Overview of crystals of space group C2/c that contain oxygen with calculated band gap, mean nearest-neighbour distance and density

Below are 9 crystals of space group C2/c that contain oxygen, each with its band gap, mean nearest-neighbour distance and density as calculated with LDA in CP2K. With LDA, calculated volumes are usually a little too small, so the densities are a little too high.

```
crystal   band gap (eV)  mean nearest-neighbour distance (Å)  density (g/cm³)
SnO2               1.31                               1.9361              5.4
CaGeSnO5           2.93                               1.8524              5.2
CaSiSnO5           3.69                               1.7795              4.7
BiO2               1.00                               2.1167              9.6
Ga2Ge2O7           2.98                               1.7399              5.2
Al2Ge2O7           3.91                               1.7197              4.2
Sc2Ge2O7           4.58                               1.7841              4.4
CO2                6.96                               1.3665              3.3
CaTiSiO5           3.06                               1.7583              3.7
```

The band gap ranges from 1.00 eV for BiO2 to 6.96 eV for CO2. The table shows a tendency for the density to decrease as the band gap increases. Counter to this tendency, the density of Sc2Ge2O7 (4.4 g/cm³) is higher than that of CaTiSiO5 (3.7 g/cm³), even though the band gap of Sc2Ge2O7 is larger (4.58 eV vs 3.06 eV).